For this screening we calculated the distance to the site's neighbours and substitution energy of 16 point defects in crystals that contain silicon using SevenNet-l3i5 as implemented in SevenNet, and the results are collected in the table.

```
crystal,crystal structure,defect,mean distance to neighbours (Å),substitution energy (eV)
SiN2,Pa-3,"Co-doped, cell of 48 atoms",1.994,3.3
Nb3Si,Pm-3n,"As-doped, cell of 32 atoms",2.885,0.0
Ni2Si3,P6_3/mmc,"Co-doped, cell of 30 atoms",2.338,-0.2
HfTiSi4,C2/m,"Sc-doped, cell of 36 atoms",2.768,0.1
Co3RuSi3Ge,R3,"Pd-doped, cell of 32 atoms",2.650,0.3
TiSi2,Fddd,"Ta-doped, cell of 36 atoms",2.700,0.3
TiTaSi4,Amm2,"Al-doped, cell of 30 atoms",2.602,0.0
SiGe,P3m1,"S-doped, cell of 24 atoms",2.411,0.5
CoSi,P2_13,"Nb-doped, cell of 32 atoms",2.661,1.5
SrAlSi,P-6m2,"Ga-doped, cell of 24 atoms",2.453,-0.2
Li2Si,R-3m,"Ge-doped, cell of 24 atoms",2.366,-0.2
Si3Ge7,R3m,"As-doped, cell of 30 atoms",2.545,0.3
CrSi2,P6_222,"Nb-doped, cell of 27 atoms",2.611,0.4
HfSi2,Fddd,"V-doped, cell of 36 atoms",2.880,0.5
TiSi,Cmmm,"Zr-doped, cell of 32 atoms",2.870,0.1
Si7Sn,I-42m,"Ga-doped, cell of 32 atoms",2.458,-0.5
```

Across this set, knowing the substitution energy of a crystal says little about its distance to the site's neighbours.